The table below lists the lattice parameter a, elastic constant C11 and maximum zone-centre phonon frequency without LO shift of 14 crystals with the antifluorite structure, and every value in it was calculated with PBEsol in VASP.

| crystal | a (Å) | C11 (GPa) | max. phonon at Γ, no LO shift (cm⁻¹) |
|---|---|---|---|
| Li2O | 4.59 | 209.8 | 538.69 |
| Be2Ge | 5.33 | 142.2 | 387.99 |
| Ru2P | 5.49 | 457.5 | 368.92 |
| Al2Pd | 5.89 | 161.9 | 283.49 |
| Zn2C | 5.14 | 310.6 | 260.11 |
| V2Ni | 5.51 | 201.4 | 235.23 |
| K2O | 6.35 | 67.4 | 206.13 |
| Ga2Pd | 5.90 | 125.9 | 181.00 |
| Cd2C | 5.79 | 198.1 | 167.35 |
| K2S | 7.34 | 36.0 | 166.21 |
| Ag2Pb | 6.57 | 55.5 | 125.40 |
| K2Se | 7.62 | 31.0 | 122.13 |
| K2Pt | 7.49 | 30.3 | 119.15 |
| In2Pb | 7.25 | 37.0 | 89.63 |

Reading down the column, we find that the maximum zone-centre phonon frequency without LO shift is highest for Li2O, at 538.69 cm⁻¹, and lowest for In2Pb, at 89.63 cm⁻¹. In most cases, the crystal with the higher maximum zone-centre phonon frequency without LO shift of a pair is also the one whose lattice parameter a is smaller, so one property tends to fall as the other rises. The comparison of Ru2P with Zn2C goes against the trend. Although Ru2P has the higher maximum zone-centre phonon frequency without LO shift of the two, 368.92 cm⁻¹ rather than 260.11 cm⁻¹, its lattice parameter a is larger: 5.49 Å against 5.14 Å. It can also help to split the table into groups. The 4 crystals that contain potassium have a mean maximum zone-centre phonon frequency without LO shift of 153.41 cm⁻¹, while the rest have a mean of 263.78 cm⁻¹.